The following table contains calculated values of the density, lattice parameter c and mean nearest-neighbour distance for 9 crystals with the rutile structure. The calculations were carried out in MACE with MACE-MPA-0. The mean atomic mass in the table is not a result of the calculations but follows from the formula.

| crystal | density (g/cm³) | c (Å) | mean atomic mass (u) | mean nearest-neighbour distance (Å) |
|---|---|---|---|---|
| SnF2 | 4.325 | 3.880 | 52 | 2.4117 |
| MgCl2 | 2.343 | 3.728 | 32 | 2.5009 |
| HfO2 | 9.147 | 3.225 | 70 | 2.0969 |
| OsSe2 | 9.338 | 3.873 | 116 | 2.4644 |
| TiO2 | 4.139 | 2.967 | 27 | 1.9600 |
| ZrO2 | 5.116 | 3.295 | 41 | 2.1301 |
| CaH2 | 1.507 | 3.705 | 14 | 2.2333 |
| MgH2 | 1.437 | 3.028 | 9 | 1.9255 |
| SbO2 | 6.125 | 3.381 | 51 | 2.1512 |

The mean nearest-neighbour distance ranges from 1.9255 Å for MgH2 to 2.5009 Å for MgCl2. A larger mean nearest-neighbour distance tends to go with a larger lattice parameter c in this table. An exception is found in MgCl2 and SnF2: MgCl2 has the larger mean nearest-neighbour distance of the two (2.5009 Å against 2.4117 Å), yet its lattice parameter c is smaller than that of SnF2 (3.728 Å against 3.880 Å). Along TiO2 1.9600 Å, ZrO2 2.1301 Å, HfO2 2.0969 Å, where only one element moves down its group, the mean nearest-neighbour distance does not follow a single direction.